# Computed values of minimum direct gap, density and formation energy for crystals that contain sulfur

The table lists the minimum direct gap, density and formation energy of 12 crystals that contain sulfur, as calculated with r2SCAN in VASP 6.6.1. Some of these crystals exist only on paper, and calculations of this kind do not show whether all of them can be made.

```
crystal       structure  minimum direct gap (eV)  density (g/cm³)  formation energy (eV/atom)
Cs2AlGaS4            C2                      3.8            3.248                       −1.41
Mg5TeSe3S          Imm2                      2.6            3.214                       −1.40
Mg2ZnCdS4            Cm                      2.7            3.281                       −1.26
BaMoS4           I4_1/a                      1.4            3.497                       −1.20
MgZn2Se2S          Imm2                      2.4            4.208                       −1.09
LiInS2         I4_1/amd                      2.0            4.083                       −1.07
Zn5TeSe3S          Imm2                      1.6            5.187                       −0.79
Cd4Se3S           P-43m                      1.1            5.326                       −0.76
Zn3HgSe2S2         Pmm2                      1.1            5.672                       −0.72
Pb4TeSeS2         I-4m2                      0.4            7.720                       −0.59
MgAg2HgAs2S6         P1                      1.8            4.872                       −0.42
HgPbS2              R3m                      1.2            7.133                       −0.35
```

The largest minimum direct gap in the table is found for Cs2AlGaS4 (3.8 eV), the smallest for Pb4TeSeS2 (0.4 eV). Crystals with a larger minimum direct gap tend to have a lower density. An exception is formed by MgZn2Se2S and BaMoS4: the minimum direct gap of MgZn2Se2S (2.4 eV) is larger than that of BaMoS4 (1.4 eV), yet its density (4.208 g/cm³) is higher than that of BaMoS4 (3.497 g/cm³). The mean minimum direct gap amounts to 2.4 eV among the 4 crystals that contain magnesium and to 1.6 eV among the rest.